# Density and lattice parameter a calculated for crystals of space group R-3m that contain tellurium

We calculated the density and lattice parameter a of 12 crystals of space group R-3m that contain tellurium with rev-vdW-DF2 in Quantum ESPRESSO. The table gives the values. No calculation was needed for the mean atomic mass, which followed from the formula.

| crystal | density (g/cm³) | a (Å) | mean atomic mass (u) |
|---|---|---|---|
| BTe | 5.50 | 3.593 | 69 |
| BeTe | 4.83 | 3.951 | 68 |
| PtTe | 11.53 | 4.002 | 161 |
| Pt3Te4 | 10.85 | 4.037 | 157 |
| AlTe | 4.05 | 4.114 | 77 |
| GaTe | 5.34 | 4.118 | 99 |
| Sb2Te3 | 6.37 | 4.325 | 125 |
| Bi2Te2Se | 7.62 | 4.332 | 150 |
| SnTe | 6.08 | 4.350 | 123 |
| InTe | 5.51 | 4.357 | 121 |
| Bi2Te3 | 7.67 | 4.424 | 160 |
| MgTe | 3.81 | 4.645 | 76 |

No clear connection between the lattice parameter a and the mean atomic mass was found in this set.